The table lists the longitudinal speed of sound and Young's modulus of 8 crystals of three elements. All values were calculated with MACE-MPA-0 in MACE 0.3.16.

| crystal | structure | longitudinal speed of sound (km/s) | Young's modulus (GPa) |
|---|---|---|---|
| AlGaAu | half-Heusler | 3.78 | 73 |
| NiPdGe2 | P4mm | 4.01 | 70 |
| Sc2TeS2 | Immm | 4.75 | 73 |
| IrRuSi2 | Pmn2_1 | 6.14 | 309 |
| Co2NiRu | Cmmm | 6.27 | 306 |
| Ta5V3N8 | Amm2 | 6.47 | 410 |
| TaMoN2 | Pmm2 | 7.21 | 421 |
| TaNb4C5 | C2/m | 8.13 | 472 |

No crystal in the table exceeds the Young's modulus of TaNb4C5, which is 472 GPa. None falls below that of NiPdGe2, which is 70 GPa. The longitudinal speed of sound and the Young's modulus tend to rise together. This holds for most, though not necessarily all, entries. NiPdGe2 does not fit this pattern when set beside AlGaAu. Its longitudinal speed of sound is higher, 4.01 km/s against 3.78 km/s. Its Young's modulus is lower, 70 GPa against 73 GPa. Split the table into the 3 crystals that contain tantalum and the others. The mean Young's modulus is 434 GPa in the first group. It is 166 GPa in the second.